Table of lattice parameter a and band gap for crystals of space group R32

For 10 crystals of space group R32, the lattice parameter a and band gap were calculated with PBEsol, using CP2K, and are collected in the table.

```
crystal	a (Å)	band gap (eV)
Pd3Se2	6.44	0.00
Zr3O	5.62	0.00
Nb3Ga2W3	7.12	0.00
HgPbO3	5.85	0.00
Ta2CuAgO6	5.30	0.71
GaInO3	5.32	1.34
LaAl2InO6	5.30	1.73
BaSc2TiO6	5.61	2.03
AlGaO3	4.92	3.73
LaLuAl2O6	5.32	4.99
```

- In general, the band gap is smaller where the lattice parameter a is larger.
- Not all crystals follow this pattern. For BaSc2TiO6, the lattice parameter a is 5.61 Å and thus larger than the 5.30 Å of Ta2CuAgO6, while the band gap of BaSc2TiO6 (2.03 eV) is larger than that of Ta2CuAgO6 (0.71 eV).
- The 3 crystals that contain aluminium have a mean lattice parameter a of 5.18 Å, against 5.89 Å for the remaining crystals.
- At the top of the range in lattice parameter a stands Nb3Ga2W3 with 7.12 Å. At the bottom stands AlGaO3 with 4.92 Å.

With PBEsol, band gaps are usually obtained smaller than measured. Calculations of this kind leave open whether all of these crystals can be made, and some of them exist only on paper.